For 11 crystals of three elements, formation energy and minimum direct gap were computed at the LDA level with SIESTA, as listed below.

```
crystal          structure  formation energy (eV/atom)  minimum direct gap (eV)
Zr3HfSe8             P-43m                       -1.15                    0.396
SiPbO3    cubic perovskite                       -2.25                    3.109
Ag4WO4              I4/mmm                       -0.87                    0.977
NaTaO2            P6_3/mmc                       -2.69                    1.530
LiAgCl2               R-3m                       -1.32                    3.108
Zn6TeS5               P31m                       -0.74                    1.922
Pb2SeS              P4/nmm                       -0.64                    0.199
Li3PS4               I-42m                       -1.05                    2.667
Si14GeSn             P-42m                        0.04                    0.188
MgZn2S3             Pmn2_1                       -1.09                    2.538
BaCd2P2              P-3m1                       -0.64                    0.861
```

Where the formation energy is higher, the minimum direct gap is usually smaller. Zn6TeS5 and Zr3HfSe8 go against this: Zn6TeS5 has the higher formation energy (-0.74 eV/atom against -1.15 eV/atom), yet its minimum direct gap is larger, 1.922 eV against 0.396 eV. Si14GeSn has the highest formation energy in the table, 0.04 eV/atom, and NaTaO2 the lowest, -2.69 eV/atom.